Density of states near the Fermi level, net spin moment per atom, work function and surface energy computed for films that contain iron

The data set contains 12 films that contain iron. For each, the density of states near the Fermi level, net spin moment per atom, work function and surface energy were calculated with PBEsol, using VASP 6.6.1.

```
crystal,crystal structure,film,DOS within 0.2 eV of the Fermi level (states/eV per atom),net moment per atom (μB),work function (eV),surface energy (J/m²)
FeNi5(110),Pmmm,4.0 Å,1.422,1.0,5.13,2.285
Mn2Fe3(001),C2/m,4.4 Å,1.292,2.5,3.97,3.086
FeCo8(100),I4/mmm,7.4 Å,1.162,1.8,4.45,2.914
Fe2AsI(11-20),P-6m2,3.7 Å,1.130,1.2,4.29,0.406
Fe2Co3(001),C2/m,7.9 Å,1.088,2.0,4.38,2.989
Fe2B(100),I4/mcm,5.0 Å,0.980,1.3,3.68,3.687
FeBi2(101),I4/mcm,10.9 Å,0.961,0.8,4.02,0.469
Fe3Ni2(001),Immm,19.7 Å,0.941,1.8,4.56,2.536
FeNi(101),P4/mmm,12.1 Å,0.811,1.6,5.04,2.518
Mn3FeTe4(10-10),P-3m1,3.5 Å,0.796,1.7,4.48,0.660
Fe3NiSi2(010),Amm2,7.8 Å,0.732,1.0,4.77,1.818
FeTe2(001),Pnnm,9.6 Å,0.607,0.3,4.68,1.108
```

- Crystals with a larger net spin moment per atom tend to have a higher surface energy as well, although the relation is not strict.
- One case that departs from this is Fe3Ni2(001), whose net spin moment per atom of 1.8 μB exceeds the 1.3 μB of Fe2B(100), while its surface energy of 2.536 J/m² is lower than the 3.687 J/m² of Fe2B(100).
- Fe2AsI(11-20) and FeTe2(001) also do not follow the tendency. The net spin moment per atom of Fe2AsI(11-20) is 1.2 μB and that of FeTe2(001) is 0.3 μB, so Fe2AsI(11-20) has the larger net spin moment per atom. Its surface energy, however, is 0.406 J/m², which is lower than the 1.108 J/m² of FeTe2(001).
- Values of the net spin moment per atom lie between 0.3 μB, for FeTe2(001), and 2.5 μB, for Mn2Fe3(001).